VASP 6.6.1 was used to calculate the elastic constant C11 and Fermi velocity of 8 crystals of space group P4/mmm with PBE, and the results were entered in the table.

\begin{tabular}{lrr}
\hline
crystal & C11 (GPa) & mean Fermi velocity (×10⁵ m/s) \\
\hline
AgAuO & 110.78 & 7.421 \\
HfNbC2 & 524.29 & 7.007 \\
AgHgO & 62.78 & 5.267 \\
AuPt & 261.00 & 4.816 \\
CoRu2Mo & 433.65 & 3.920 \\
MgZnTe2 & 75.87 & 3.886 \\
CuRu3 & 431.47 & 3.784 \\
InFe2Co & 178.51 & 2.302 \\
\hline
\end{tabular}

Between the elastic constant C11 and the Fermi velocity, the table revealed no consistent tendency. No crystal in the table exceeded HfNbC2 in elastic constant C11, which came to 524.29 GPa, and none fell below AgHgO, at 62.78 GPa.